Below you will find 10 point defects in crystals that contain aluminium. Their change in volume per atom, maximum atomic spin moment and maximum gap near the Fermi level were calculated with PBEsol, and VASP was the program used.

| crystal | crystal structure | defect | change in volume (%) | max. spin moment of an atom (μB) | max. gap near the Fermi level (eV) |
|---|---|---|---|---|---|
| AlF3 | ReO3 type | 25% Zn | 7.3 | 0.1 | 6.99 |
| CsAlO2 | Fd-3m | Sn-doped, cell of 32 atoms | 5.8 | 0.2 | 2.77 |
| AlGaO3 | Cm | 16.7% N | 2.4 | 0.5 | 2.27 |
| GaAl3N4 | P-43m | 12.5% C | 2.1 | 0.3 | 1.97 |
| ScAl3O6 | R3 | Ca-doped, cell of 40 atoms | 1.0 | 0.1 | 4.87 |
| Sc2AlGaO6 | R3 | Zr-doped, cell of 40 atoms | 1.0 | 0.2 | 4.23 |
| Zn2Al3GaO8 | R-3m | N-doped, cell of 28 atoms | 0.5 | 0.4 | 2.58 |
| Al4Bi2O9 | Pbam | N-doped, cell of 30 atoms | 0.2 | 0.5 | 1.40 |
| AlBiO3 | R3c | Ge-doped, cell of 40 atoms | -0.4 | 0.3 | 1.86 |
| AlGaIn2O6 | P-6m2 | 25% Mg | -1.6 | 0.3 | 1.57 |

One trend stands out: when the maximum gap near the Fermi level is larger, the change in volume per atom is in most cases larger too. Not every pair follows it. Compare Ca-doped ScAl3O6 and AlGaO3 with 16.7% N: the maximum gap near the Fermi level of Ca-doped ScAl3O6 is 4.87 eV, that of AlGaO3 with 16.7% N is 2.27 eV, but for the change in volume per atom we find 1.0 % for Ca-doped ScAl3O6 and 2.4 % for AlGaO3 with 16.7% N, so the change in volume per atom of Ca-doped ScAl3O6 is smaller. The largest change in volume per atom belongs to AlF3 with 25% Zn, at 7.3 %. At the other end sits AlGaIn2O6 with 25% Mg, whose change in volume per atom of -1.6 % is the smallest in the table.